Here we have calculated the band gaps for 9 crystals that contain bismuth, using LDA (VWN) as the method and FLEUR as the program, and collected the results in a table. It is important to know that the atomic positions and cell shapes came from an earlier relaxation with PBE+D3(BJ). The mean atomic mass is listed only for comparison, since it can be found from the formula without any calculation.

\begin{tabular}{lrrr}
\hline
crystal & structure & mean atomic mass (u) & band gap (eV) \\
\hline
Hg3Bi2S2Cl8 & C2/m & 91 & 2.76 \\
AuBiCl4 & Cmmm & 91 & 0.71 \\
CuBiSbCl & P3m1 & 107 & 0.39 \\
BiSbS3 & R3m & 85 & 0.28 \\
Bi4Te3S3 & R3m & 131 & 0.27 \\
BiTe & P-3m1 & 168 & 0.00 \\
NbBiBr & P3m1 & 127 & 0.00 \\
PdPbBi & I4mm & 174 & 0.00 \\
Bi2Te2Se & R-3m & 150 & 0.00 \\
\hline
\end{tabular}

The mean atomic mass and the band gap generally move in opposite directions here: where the mean atomic mass is higher, the band gap is usually smaller. The comparison of Hg3Bi2S2Cl8 with BiSbS3 goes against the trend. Although Hg3Bi2S2Cl8 has the higher mean atomic mass of the two, 91 u rather than 85 u, its band gap is larger: 2.76 eV against 0.28 eV. Among the crystals listed, 3 contain chlorine. Their band gap averages 1.29 eV, compared with 0.09 eV for the others.

Band gaps from LDA (VWN) are generally smaller than what measurements give, and this should be kept in mind when reading them.